This table covers 7 films with (10-10) faces that contain phosphorus. Its columns give the minimum direct gap, ionisation energy and electron affinity, computed with PBE using GPAW.

| crystal | crystal structure | film | minimum direct gap (eV) | ionisation energy (eV) | electron affinity (eV) |
|---|---|---|---|---|---|
| InP(10-10) | wurtzite | 10.9 Å | 0.967 | 5.2 | 4.2 |
| LiMgP(10-10) | P-62m | 11.3 Å | 0.820 | 3.8 | 3.1 |
| BP(10-10) | wurtzite | 11.1 Å | 1.514 | 5.0 | 4.5 |
| B6As2PN3(10-10) | P31m | 13.4 Å | 0.548 | 4.2 | 3.9 |
| NaSrP(10-10) | P-62m | 6.7 Å | 0.360 | 2.8 | 2.5 |
| Al6As5P(10-10) | P31m | 12.1 Å | 1.690 | 5.4 | 3.8 |
| AlP(10-10) | wurtzite | 16.7 Å | 1.938 | 5.7 | 3.9 |

Put the minimum direct gap next to the ionisation energy. Where the minimum direct gap is larger, the ionisation energy is mostly higher as well. Not every pair follows this. For LiMgP(10-10), the minimum direct gap is 0.820 eV, above the 0.548 eV of B6As2PN3(10-10). But the ionisation energy of LiMgP(10-10) is 3.8 eV, which is lower than the 4.2 eV of B6As2PN3(10-10). AlP(10-10) has the highest ionisation energy here, 5.7 eV. NaSrP(10-10) has the lowest, 2.8 eV.